### Calculated elastic constants C13 of crystals of space group P4/mmm that contain oxygen

The elastic constants C13 listed here for 13 crystals of space group P4/mmm that contain oxygen are calculated values (CHGNet 0.3.0, the chgnet package). The mean atomic mass is given by the formula rather than calculated.

```
crystal     mean atomic mass (u)  C13 (GPa)
SrTiRu2O6                  43.36     159.51
La2AlRuO6                  50.19     145.04
SrTiAl2O6                  28.54     128.91
CaCoCO2                    28.60     113.63
SrTiFe2O6                  34.32     112.00
Sr3HfSn2O9                 54.85      94.51
Sr2TiMnO6                  37.40      88.55
SrCaAl2O6                  27.77      87.65
Sr3Zr2HfO9                 51.19      84.76
BaCaMn2O6                  38.33      79.10
Sr2ZrMnO6                  41.74      78.19
SrCoCO2                    38.11      73.27
BaCoCO2                    48.05      64.86
```

The highest elastic constant C13 belongs to SrTiRu2O6, at 159.51 GPa, and the lowest elastic constant C13 to BaCoCO2, at 64.86 GPa. No consistent trend links elastic constant C13 and mean atomic mass in these data. Mean elastic constant C13: 122.24 GPa for the 4 crystals that contain titanium, 91.22 GPa for the remaining ones. In the series CaCoCO2 113.63 GPa, SrCoCO2 73.27 GPa, BaCoCO2 64.86 GPa, where one element moves down its group, the elastic constant C13 falls at each step.